**Shear modulus and band gap across crystals of space group P2/m**

The table below lists the shear modulus and band gap of 11 crystals of space group P2/m, calculated with PBE+D3(BJ) in GPAW 26.7.0.

\begin{tabular}{lrr}
\hline
crystal & shear modulus (GPa) & band gap (eV) \\
\hline
ScAgBr4 & 7 & 1.34 \\
CdPbI4 & 8 & 2.04 \\
ScAgI4 & 8 & 0.82 \\
ZnCdCl4 & 11 & 3.68 \\
SnSeS & 22 & 0.73 \\
ZrSnS4 & 22 & 0.00 \\
GeSnSe2S2 & 23 & 0.26 \\
HfPtS4 & 25 & 0.64 \\
ZrPtS4 & 26 & 0.57 \\
HfSeS & 27 & 0.39 \\
ZrSeS & 28 & 0.17 \\
\hline
\end{tabular}

The shear modulus ranges from 7 GPa for ScAgBr4 up to 28 GPa for ZrSeS. A higher shear modulus tends to come with a smaller band gap in this table. ZrPtS4 and ZrSnS4 go against this: ZrPtS4 has a shear modulus of 26 GPa and ZrSnS4 one of 22 GPa, but the band gap is 0.57 eV for ZrPtS4 and 0.00 eV for ZrSnS4, so that of ZrPtS4 is larger. Averaged over the 7 crystals that contain sulfur, the shear modulus is 25 GPa. For the rest it is 8 GPa.